**Crystals that contain oxygen compared by birefringence and minimum direct gap**

Calculations with PBEsol in Quantum ESPRESSO give the birefringence and minimum direct gap shown here. The set holds 7 crystals that contain oxygen.

```
crystal,"birefringence, extraordinary less ordinary index",minimum direct gap (eV)
SiO2 (I-42d),0.0033,5.802
Ba2ZrSnO6 (Fm-3m),0.0000,4.157
Sr2TaGaO6 (Fm-3m),0.0000,3.994
KAlSiO4 (P31c),-0.0035,4.553
Al3GaO6 (R3),-0.0182,4.860
AlGa3O6 (R3),-0.0299,3.509
Ca3WO6 (R-3),-0.0457,3.398
```

Minimum direct gap spans from 3.398 eV for Ca3WO6 to 5.802 eV for SiO2. So SiO2 has the largest minimum direct gap and Ca3WO6 the smallest minimum direct gap. Crystals with a larger minimum direct gap mostly have a higher birefringence as well. The trend is not strict. Not every crystal fits. Al3GaO6 has a larger minimum direct gap than Sr2TaGaO6 (4.860 eV against 3.994 eV), but a lower birefringence (-0.0182 against 0.0000).